Substitution energy and maximum gap near the Fermi level of point defects in crystals that contain boron

The table lists the substitution energy and maximum gap near the Fermi level of 7 point defects in crystals that contain boron, calculated with PBE in VASP.

```
crystal	crystal structure	defect	substitution energy (eV)	max. gap near the Fermi level (eV)
InBP2	P-4m2	Al-doped, cell of 32 atoms	-1.98	0.38
B3AsN2	Cm	Be-doped, cell of 36 atoms	0.55	0.56
Na3BN2	P2_1/c	Si-doped, cell of 24 atoms	2.29	0.68
LiBC	P6_3/mmc	Ag-doped, cell of 54 atoms	2.98	0.77
BAs	wurtzite	Sn-doped, −2% biaxial strain in the (0001) plane, cell of 36 atoms	2.26	0.83
InBO3	R-3c	Hg-doped, cell of 40 atoms	9.54	1.63
B6P	R-3m	C-doped, cell of 28 atoms	2.93	2.30
```

Crystals with larger maximum gaps near the Fermi level mostly have higher substitution energies as well. Sn-doped BAs and Si-doped Na3BN2 go against this. Sn-doped BAs has the larger maximum gap near the Fermi level (0.83 eV against 0.68 eV), yet its substitution energy, 2.26 eV, is lower than that of Si-doped Na3BN2, 2.29 eV. C-doped B6P and Al-doped InBP2 mark the two ends of the range in maximum gap near the Fermi level, with 2.30 eV and 0.38 eV.

Only neutral defects are considered, and the reference for exchanged atoms is the pure elements.